**Calculated Fermi velocity, density of states near the Fermi level and volume per atom of crystals that contain palladium**

For 8 crystals that contain palladium, the table gives the Fermi velocity, density of states near the Fermi level and volume per atom as PBE calculations in GPAW yield them.

```
crystal     structure  mean Fermi velocity (×10⁵ m/s)  DOS within 0.2 eV of the Fermi level (states/eV per atom)  volume per atom (Å³)
CoPd            P-3m1                           3.724                                                        0.8                 13.38
PdO       zinc blende                           2.844                                                        1.7                 14.65
InNiCuPd        F-43m                           5.983                                                        0.5                 14.71
AlPd3      Cu3Au type                           3.405                                                        0.8                 14.90
Pd2Pt       CdI2 type                           2.924                                                        2.0                 15.38
PdPtSi          I-4m2                           6.707                                                        0.4                 15.77
PdPtS2          P-3m1                           3.543                                                        0.4                 16.85
MnPd2Sb       Heusler                           5.598                                                        0.4                 16.94
```

MnPd2Sb has the largest volume per atom in the table, 16.94 Å³, and CoPd the smallest, 13.38 Å³. As a rule, the crystals with the larger volume per atom show the lower density of states near the Fermi level. Compare Pd2Pt with CoPd: the volume per atom of Pd2Pt, 15.38 Å³, exceeds that of CoPd, 13.38 Å³, yet the density of states near the Fermi level of Pd2Pt, 2.0 states/eV per atom, is higher than the 0.8 states/eV per atom of CoPd. The 3 crystals that contain platinum have a mean volume per atom of 16.00 Å³, the others one of 14.92 Å³. The volume per atom hardly separates PdO from InNiCuPd, at 14.65 Å³ and 14.71 Å³, while the density of states near the Fermi level does, at 1.7 states/eV per atom and 0.5 states/eV per atom.